For 9 crystals that contain zirconium, the bulk modulus, density of states near the Fermi level and c-axis Drude plasma energy were calculated with PBEsol, using the unnamed plane-wave code, and are summarised in the table.

| crystal | structure | bulk modulus (GPa) | DOS within 0.2 eV of the Fermi level (states/eV per atom) | c-axis Drude plasma energy (eV) |
|---|---|---|---|---|
| ScZrN2 | R-3m | 239.6 | 0.2 | 6.42 |
| ZrRu2Si2 | I4/mmm | 203.3 | 0.4 | 5.89 |
| ZrHfRuN3 | P3m1 | 296.5 | 0.3 | 5.41 |
| ZrTaGe2 | P4/mmm | 141.3 | 0.5 | 4.52 |
| ZrVWC2 | R3m | 243.5 | 0.3 | 4.16 |
| ZrHfCO | P3m1 | 218.4 | 0.2 | 4.02 |
| ZrNbMoC2 | R3m | 233.2 | 0.3 | 3.73 |
| MgZr2Ti | P4/mmm | 78.0 | 0.9 | 3.54 |
| ZrTiSi | P4/nmm | 142.0 | 0.8 | 2.83 |

Nearly equal values of the bulk modulus are found for ZrTaGe2 and ZrTiSi (141.3 GPa, 142.0 GPa), but the density of states near the Fermi level is clearly different (0.5 states/eV per atom against 0.8 states/eV per atom). The bulk modulus and the density of states near the Fermi level tend to move in opposite directions, a higher bulk modulus usually being accompanied by a lower density of states near the Fermi level.

An exception is seen for ZrHfRuN3 and ZrHfCO: ZrHfRuN3 has the higher bulk modulus of the two (296.5 GPa against 218.4 GPa), yet its density of states near the Fermi level is higher (0.3 states/eV per atom against 0.2 states/eV per atom). Averaged over the 3 crystals that contain carbon, the density of states near the Fermi level is 0.3 states/eV per atom. For the remaining crystals the average is 0.5 states/eV per atom.